The density and volume per atom of 8 crystals of four elements were obtained from PBE calculations run in VASP, and the results are tabulated here.

```
crystal,density (g/cm³),volume per atom (Å³)
AlGa3SbP3 (R3m),4.07,23.0
TiCrAlC (P6_3mc),4.66,12.4
NiRuSiGe (P2_1/m),7.86,13.8
Si2GeSnO8 (Amm2),5.39,9.6
CoPdPt2Si4 (Pm),9.67,14.3
ZnCd2Se2S (Cm),5.04,26.3
Sr2ZrSnO6 (P4/mcc),5.71,14.0
TaTl3Se2S2 (Fmm2),6.69,31.5
```

The volumes per atom did not follow the densities in any clear way. The density of each crystal followed from its mean atomic mass (in u) over its volume per atom (in Å³), with a factor of 1.6605 converting the result to g/cm³. Of the crystals in the table, CoPdPt2Si4 had the highest density, at 9.67 g/cm³, and AlGa3SbP3 the lowest, at 4.07 g/cm³.